### Table of change in volume per atom and distance to the site's neighbours, bromine-doped crystals that contain selenium

13 bromine-doped crystals that contain selenium are listed below with their change in volume per atom and distance to the site's neighbours. All values were calculated with rev-vdW-DF2 in VASP 6.6.1.

```json
[
  {"crystal": "As4SeS", "crystal structure": "P3m1", "defect": "Br-doped, cell of 36 atoms", "change in volume (%)": 1.58, "mean distance to neighbours (Å)": 2.92},
  {"crystal": "InSe", "crystal structure": "R3m", "defect": "Br-doped, cell of 28 atoms", "change in volume (%)": 1.75, "mean distance to neighbours (Å)": 2.86},
  {"crystal": "MoTeSe", "crystal structure": "Pm", "defect": "Br-doped, cell of 24 atoms", "change in volume (%)": 1.23, "mean distance to neighbours (Å)": 2.72},
  {"crystal": "NbSe2", "crystal structure": "P-6m2", "defect": "Br-doped, cell of 36 atoms", "change in volume (%)": 0.45, "mean distance to neighbours (Å)": 2.68},
  {"crystal": "TiSeS", "crystal structure": "P-3m1", "defect": "Br-doped, cell of 24 atoms", "change in volume (%)": 2.74, "mean distance to neighbours (Å)": 2.66},
  {"crystal": "Mo2Te3Se", "crystal structure": "P3m1", "defect": "Br-doped, cell of 24 atoms", "change in volume (%)": -1.04, "mean distance to neighbours (Å)": 2.66},
  {"crystal": "WMoSeS3", "crystal structure": "R3m", "defect": "Br-doped, −1.5% biaxial strain in the (0001) plane, cell of 24 atoms", "change in volume (%)": 0.67, "mean distance to neighbours (Å)": 2.65},
  {"crystal": "Mo2Se3S", "crystal structure": "P3m1", "defect": "Br-doped, cell of 24 atoms", "change in volume (%)": 0.14, "mean distance to neighbours (Å)": 2.65},
  {"crystal": "Mo2SeS3", "crystal structure": "P2_1/m", "defect": "Br-doped, cell of 24 atoms", "change in volume (%)": 0.17, "mean distance to neighbours (Å)": 2.65},
  {"crystal": "W4TeSe6S", "crystal structure": "P3m1", "defect": "Br-doped, cell of 48 atoms", "change in volume (%)": -0.45, "mean distance to neighbours (Å)": 2.65},
  {"crystal": "NbWSe2S2", "crystal structure": "P-6m2", "defect": "Br-doped, cell of 24 atoms", "change in volume (%)": 0.18, "mean distance to neighbours (Å)": 2.64},
  {"crystal": "NbMoTe2Se2", "crystal structure": "P-6m2", "defect": "Br-doped, cell of 24 atoms", "change in volume (%)": -1.11, "mean distance to neighbours (Å)": 2.60},
  {"crystal": "SiSe2", "crystal structure": "Ibam", "defect": "Br-doped, cell of 36 atoms", "change in volume (%)": -0.41, "mean distance to neighbours (Å)": 2.52}
]
```

- Br-doped TiSeS has the largest change in volume per atom in the table (2.74 %), and Br-doped NbMoTe2Se2 has the smallest change in volume per atom (-1.11 %).
- Where the change in volume per atom is larger, the distance to the site's neighbours is usually larger too.
- Compare Br-doped NbWSe2S2 and Br-doped Mo2Te3Se: change in volume per atom 0.18 % against -1.04 %, distance to the site's neighbours 2.64 Å against 2.66 Å. Despite the larger change in volume per atom, Br-doped NbWSe2S2 has the smaller distance to the site's neighbours.
- The mean change in volume per atom is -0.34 % among the 4 crystals that contain tellurium and 0.81 % among the others.